## Crystals that contain tin: Poisson's ratio, Young's modulus and bulk modulus

We calculate the Poisson's ratio, Young's modulus and bulk modulus of 11 crystals that contain tin with optB88-vdW in CP2K 2026.2 and collect the values in the table below.

| crystal | structure | Poisson's ratio | Young's modulus (GPa) | bulk modulus (GPa) |
|---|---|---|---|---|
| HfSn3SeS7 | Pm | 0.256 | 49.30 | 34 |
| SnPbO3 | cubic perovskite | 0.251 | 202.19 | 135 |
| CaSnO3 | cubic perovskite | 0.246 | 212.73 | 140 |
| CsSnI2Cl | P4/mmm | 0.302 | 22.60 | 19 |
| SnPb3Te4 | Pm-3m | 0.241 | 58.21 | 37 |
| SnSe2 | CdI2 type | 0.273 | 42.90 | 32 |
| PtSnS4 | P-3m1 | 0.246 | 67.64 | 44 |
| MgSnO3 | cubic perovskite | 0.281 | 187.60 | 143 |
| SnC | zinc blende | 0.189 | 209.89 | 112 |
| Ba2TiSnO6 | Fm-3m | 0.225 | 243.03 | 147 |
| SiSnC2 | P-4m2 | 0.185 | 300.19 | 159 |

In most pairs of crystals, the one with the higher Poisson's ratio has the lower Young's modulus. Compare SnPbO3 with SnPb3Te4: SnPbO3 has the higher Poisson's ratio (0.251 versus 0.241) but the higher Young's modulus (202.19 GPa versus 58.21 GPa). Of all entries, CsSnI2Cl reaches the highest Poisson's ratio (0.302), while SiSnC2 stays at the lowest (0.185).